Calculated values (PBE, VASP 6.6.1) of the mean nearest-neighbour distance, formation energy and band gap for 13 crystals that contain tellurium follow.

```
crystal              mean nearest-neighbour distance (Å)  formation energy (eV/atom)  band gap (eV)
ZnSnTe2 (P4/mmm)                                    3.23                       0.095            0.0
Hg3TeSe2 (P-3m1)                                    2.93                      -0.029            0.0
SnBi2Te4 (Cccm)                                     3.15                      -0.147            0.0
NbTe4 (P4/mcc)                                      2.90                      -0.323            0.0
Cd3Hg3Te4Se2 (P3m1)                                 2.79                      -0.329            0.0
Sn2PbTe2Se (P2_1/m)                                 3.11                      -0.373            0.2
Sn2Pb2TeSeS2 (Pmm2)                                 2.90                      -0.409            0.0
CdPb2Te2Se (P-3m1)                                  3.09                      -0.417            0.2
AlInCdTe4 (I-4)                                     2.72                      -0.426            1.2
Hf2Sn2Te3Se4S (P1)                                  2.57                      -0.510            0.6
NaAuTe (P6_3/mmc)                                   2.97                      -0.539            0.0
LaPTe3 (P2_1/m)                                     2.65                      -0.709            0.0
W2MoTeO12 (P1)                                      1.84                      -1.735            0.8
```

On the whole, sorting by mean nearest-neighbour distance also sorts by formation energy, with some departures. Compare NaAuTe with Cd3Hg3Te4Se2: mean nearest-neighbour distance 2.97 Å against 2.79 Å, formation energy -0.539 eV/atom against -0.329 eV/atom. The mean nearest-neighbour distance of NaAuTe is larger, yet its formation energy is lower. Formation energy ranges from -1.735 eV/atom for W2MoTeO12 to 0.095 eV/atom for ZnSnTe2.